Calculated ionisation energy, band gap and electron affinity of films that contain cadmium

Each of the 11 films that contain cadmium below appears with its ionisation energy, band gap and electron affinity, computed with HSE06@PBE in GPAW. Structural relaxation preceded the calculations and was done with PBEsol.

```
crystal	crystal structure	film	ionisation energy (eV)	band gap (eV)	electron affinity (eV)
ZnCdHgTe3(100)	Imm2	4.5 Å	5.5	2.33	3.216
CdZnS2(11-20)	R3m	5.9 Å	6.7	3.07	3.585
MgCdSeS(11-20)	P3m1	16.7 Å	6.8	2.97	3.874
MgCdF4(100)	Cmmm	13.9 Å	9.9	5.18	4.709
ZnBe2CdTe3Se(010)	Cm	4.1 Å	6.1	3.45	2.626
CdSe(110)	zinc blende	10.8 Å	6.2	2.01	4.193
Cd3Te2Se(100)	Imm2	6.8 Å	5.8	2.24	3.556
ZnCd2Te2S(11-20)	P3m1	6.5 Å	5.9	2.37	3.506
CdPbS2(11-20)	R-3m	6.0 Å	5.0	1.14	3.903
MgCd2AsP(11-20)	P3m1	8.4 Å	4.7	0.64	4.104
Zn3Cd2F10(001)	–	8 Å, Cd at the surface	8.6	5.28	3.278
```

At 5.28 eV, the band gap of Zn3Cd2F10(001) is the largest in the table, while MgCd2AsP(11-20) has the smallest, 0.64 eV. In general, a larger band gap goes with a higher ionisation energy in this table, though not in every case. For ZnCdHgTe3(100) and CdSe(110), the tendency is reversed. Although ZnCdHgTe3(100) has the larger band gap (2.33 eV against 2.01 eV), its ionisation energy of 5.5 eV is lower than that of CdSe(110), 6.2 eV.